Calculated lattice parameter c, mean nearest-neighbour distance and density of states near the Fermi level of crystals of space group Fmmm

7 crystals of space group Fmmm listed. Their lattice parameter c, mean nearest-neighbour distance and density of states near the Fermi level were calculated with vdW-DF-cx, run in SIESTA 5.4.2.

\begin{tabular}{lrrr}
\hline
crystal & c (Å) & mean nearest-neighbour distance (Å) & DOS within 0.2 eV of the Fermi level (states/eV per atom) \\
\hline
Co7Ir & 9.97 & 2.448 & 1.50 \\
Co7Rh & 10.00 & 2.443 & 1.26 \\
Co7Pd & 10.03 & 2.431 & 1.12 \\
CoMo2 & 11.85 & 2.540 & 0.59 \\
ReMo2 & 13.27 & 2.698 & 0.89 \\
WMo2 & 13.36 & 2.723 & 0.58 \\
NbMo2 & 13.46 & 2.713 & 0.53 \\
\hline
\end{tabular}

WMo2 has the largest mean nearest-neighbour distance in the table, 2.723 Å. Co7Pd has the smallest, 2.431 Å. Lattice parameter c and mean nearest-neighbour distance tend to rise together here. There are exceptions. Co7Pd and Co7Ir go against this. Lattice parameter c: 10.03 Å for Co7Pd, 9.97 Å for Co7Ir. Mean nearest-neighbour distance: 2.431 Å for Co7Pd, 2.448 Å for Co7Ir. So Co7Pd has the larger lattice parameter c but the smaller mean nearest-neighbour distance.